For 14 crystals of space group I4/m, the formation energy and minimum optical phonon frequency were calculated with PBEsol in the unnamed code, and the table gathers the results.

```
crystal    formation energy (eV/atom)  min. optical phonon at Γ (cm⁻¹)
Sc4InN5                       -1.5937                              166
Sr2ZrTaO6                     -3.1594                              -49
Sn4S5                         -0.4295                               68
LuSc4N5                       -2.0301                              192
Sr2ZrTiO6                     -3.3054                              -35
Ag4TeSe5                      -0.0545                               54
Y5AuTe4                       -1.2936                               55
Sr2MgMoO6                     -2.7345                               28
Sc5As4Se                      -1.5154                              107
Sr2HfTaO6                     -3.1666                              -44
ZrTi4N5                       -1.8812                              186
ThIn4C4                        0.7199                              -51
TiAu4                         -0.3326                               72
Ca2FePbO6                     -1.8467                             -154
```

The highest formation energy in the table belongs to ThIn4C4, at 0.7199 eV/atom, and the lowest formation energy to Sr2ZrTiO6, at -3.3054 eV/atom. No clear link between formation energy and minimum optical phonon frequency emerges from these rows.

Similar formation energies, -1.8812 eV/atom for ZrTi4N5 and -1.8467 eV/atom for Ca2FePbO6, go here with clearly different minimum optical phonon frequencies, 186 cm⁻¹ and -154 cm⁻¹. Those that contain strontium, 4 in all, reach a mean formation energy of -3.0915 eV/atom, while the remaining crystals average -1.0257 eV/atom. In the table, negative phonon frequencies stand for imaginary ones. An imaginary frequency means the structure is not stable in this form.